Using SIESTA with PBE, the density of states near the Fermi level and maximum atomic spin moment were calculated for each of 9 films that contain iron, and the table records the results. The structures used here had first been relaxed with a different method, PBEsol.

| crystal | crystal structure | film | DOS within 0.2 eV of the Fermi level (states/eV per atom) | max. spin moment of an atom (μB) |
|---|---|---|---|---|
| Fe3Co2Ni5B10(010) | – | 7 Å, Co at the surface | 0.534 | 1.066 |
| AlFe(110) | CsCl type | 6.0 Å | 1.239 | 1.994 |
| RbFe2Bi2(101) | I4/mmm | 10.5 Å | 0.564 | 2.655 |
| FeCoB(010) | Ima2 | 7.5 Å | 0.818 | 2.784 |
| FeCoNi(010) | Imm2 | 8.8 Å | 1.138 | 2.947 |
| FeCo2Ge(110) | Heusler | 8.0 Å | 0.521 | 3.019 |
| FeCo(10-10) | R-3m | 5.7 Å | 1.026 | 3.025 |
| FePt(101) | P4/mmm | 4.4 Å | 0.944 | 3.187 |
| Fe2CoO3(001) | I4/mmm | 12.6 Å | 0.577 | 3.677 |

We found no clear connection between maximum atomic spin moment and density of states near the Fermi level among these crystals. The crystals FeCo2Ge(110) and FeCo(10-10) had nearly the same maximum atomic spin moment, 3.019 μB and 3.025 μB, but clearly different densities of states near the Fermi level, 0.521 states/eV per atom and 1.026 states/eV per atom.